For 10 crystals that contain oxygen, the table reports minimum direct gaps as obtained from calculations with PBE. These calculations were carried out in GPAW 26.7.0. The crystal structures were relaxed beforehand with r2SCAN. The mean atomic mass is included for reference. It is obtained from the formula rather than computed.

```
crystal	structure	minimum direct gap (eV)	mean atomic mass (u)
ZrSi3O8	Fmm2	4.88	25.3
HfO2	fluorite	3.78	70.2
ZrHf2TiO8	Cm	3.12	52.0
HfTi3O8	P2	2.76	37.5
MnAl2O4	spinel	2.41	24.7
NaIO4	I4_1/a	2.34	35.6
TiSnPb2O6	P4/mmm	1.85	67.7
TiO2	fluorite	1.76	26.6
ScNbPb2O6	P4/mmm	1.43	64.8
TiNiO3	R3c	1.23	30.9
```

ZrSi3O8 shows the largest minimum direct gap in the table, with 4.88 eV. TiNiO3 lies at the other end, with 1.23 eV. The table shows no clear relation between the mean atomic mass and the minimum direct gap.